### A table of crystals that contain silicon with their mean nearest-neighbour distance and bulk modulus

Let us work through a set of 9 crystals that contain silicon. Their mean nearest-neighbour distance and bulk modulus were calculated with UPET at the PET-MAD-S 1.6 level and are listed below.

```json
[
  {"crystal": "SnSiO4", "structure": "F-43m", "mean nearest-neighbour distance (Å)": 1.6555, "bulk modulus (GPa)": 121.93},
  {"crystal": "CaSiF6", "structure": "Fm-3m", "mean nearest-neighbour distance (Å)": 1.7619, "bulk modulus (GPa)": 69.63},
  {"crystal": "HfSiGe3SnN8", "structure": "Pm", "mean nearest-neighbour distance (Å)": 1.8468, "bulk modulus (GPa)": 138.94},
  {"crystal": "ZrSiC2", "structure": "Pmc2_1", "mean nearest-neighbour distance (Å)": 1.9578, "bulk modulus (GPa)": 162.60},
  {"crystal": "Si5Ge6Sn", "structure": "Pm", "mean nearest-neighbour distance (Å)": 2.4140, "bulk modulus (GPa)": 73.08},
  {"crystal": "V3Si4As2", "structure": "C222", "mean nearest-neighbour distance (Å)": 2.4755, "bulk modulus (GPa)": 156.69},
  {"crystal": "VWMoSi6", "structure": "Fmm2", "mean nearest-neighbour distance (Å)": 2.5594, "bulk modulus (GPa)": 191.39},
  {"crystal": "SiGe4SnPb2", "structure": "Amm2", "mean nearest-neighbour distance (Å)": 2.5632, "bulk modulus (GPa)": 51.51},
  {"crystal": "Zr3Hf5Si8", "structure": "Pm", "mean nearest-neighbour distance (Å)": 2.5682, "bulk modulus (GPa)": 135.64}
]
```

If we sort by bulk modulus, VWMoSi6 comes out on top with 191.39 GPa and SiGe4SnPb2 ends up last with 51.51 GPa. In this set of crystals, knowing the bulk modulus tells us little about the mean nearest-neighbour distance. Among the crystals, 3 contain germanium. Their bulk modulus averages 87.84 GPa, and that of the other crystals averages 139.65 GPa.